# Minimum direct gaps for crystals with the rock-salt structure

Below are the minimum direct gaps of 11 crystals with the rock-salt structure, as calculated using revPBE in FLEUR. Relaxed structures from PBEsol served as the starting point for these calculations. The mean atomic mass column comes from the formula alone and involves no calculation.

```
crystal  mean atomic mass (u)  minimum direct gap (eV)
LiF                        13                      9.4
AlN                        20                      5.7
MgO                        20                      4.8
LiI                        67                      4.6
KH                         20                      3.7
SrO                        52                      3.5
SrSe                       83                      2.8
MgSe                       52                      2.7
PbTe                      167                      0.8
YN                         51                      0.6
PbSe                      143                      0.3
```

Of the crystals listed, LiF has the largest minimum direct gap (9.4 eV) and PbSe the smallest (0.3 eV). There is a general tendency for the mean atomic mass to be lower where the minimum direct gap is larger. This does not hold for every pair. LiI has the larger minimum direct gap (4.6 eV against 0.6 eV for YN), yet its mean atomic mass is higher: 67 u against 51 u.